## Values of volume per atom and density in crystals of four elements

This entry gives the calculated volume per atom and density for 9 crystals of four elements, obtained with SevenNet-l3i5 in SevenNet 0.13.0.

| crystal | volume per atom (Å³) | density (g/cm³) |
|---|---|---|
| K4Ag2SbAs (Amm2) | 33.183 | 3.6 |
| CaLaScO4 (I4mm) | 15.268 | 4.5 |
| Ti2TaNbAl12 (Pmmm) | 15.964 | 4.5 |
| AlGa4Sb2As3 (Cm) | 26.021 | 4.9 |
| Sc3Ga3In2N8 (Pm) | 13.836 | 5.1 |
| Zr2Ti2VN5 (Imm2) | 10.605 | 6.2 |
| La2VCrO6 (P4/mmm) | 12.308 | 6.4 |
| Al2CuHgO4 (P-6m2) | 11.615 | 6.8 |
| HfTi3VN5 (R3m) | 9.846 | 7.5 |

As a rule, the volume per atom is smaller where the density is higher, with some exceptions. AlGa4Sb2As3 runs against this trend. Its density is higher than that of CaLaScO4 (4.9 g/cm³ against 4.5 g/cm³), yet its volume per atom is larger (26.021 Å³ against 15.268 Å³). Although AlGa4Sb2As3 has the larger volume per atom, it is the denser of the two, because its atoms are heavier on average: 77.42 u against 41.13 u for CaLaScO4. These calculations say nothing about whether every crystal listed here can be made, and some are known only on paper.